# Films that contain phosphorus: minimum direct gap, electron affinity and ionisation energy

Using SIESTA and RPBE, we calculated the minimum direct gap, electron affinity and ionisation energy of 6 films that contain phosphorus, and the table that follows lists them for each crystal. The structures entering these calculations come from an earlier relaxation with PBE.

```
crystal           crystal structure   film  minimum direct gap (eV)  electron affinity (eV)  ionisation energy (eV)
AlGa4P5(100)                  I-4m2  5.8 Å                      0.8                    4.71                    5.26
Ga2AsP(11-20)                   R3m  6.0 Å                      0.7                    4.54                    5.00
AlB2P3(11-20)                  P3m1  8.5 Å                      0.8                    4.46                    4.97
In5As2P2N(11-20)                R3m  6.2 Å                      0.7                    4.03                    4.69
Ga2In3As2P3(100)               Imm2  8.3 Å                      1.2                    3.64                    4.88
In5AsP4(100)                   Imm2  8.5 Å                      1.4                    3.60                    4.97
```

There is a general tendency in the table for the electron affinity to increase as the ionisation energy increases. You can see an exception in In5AsP4(100) and In5As2P2N(11-20): In5AsP4(100) has the higher ionisation energy of the two, 4.97 eV compared with 4.69 eV, and still its electron affinity (3.60 eV) is smaller than that of In5As2P2N(11-20) (4.03 eV). As for the ionisation energy, the two ends of the range are marked by AlGa4P5(100) with 5.26 eV and by In5As2P2N(11-20) with 4.69 eV. The 3 crystals that contain indium have a mean ionisation energy of 4.85 eV, while the others average 5.08 eV.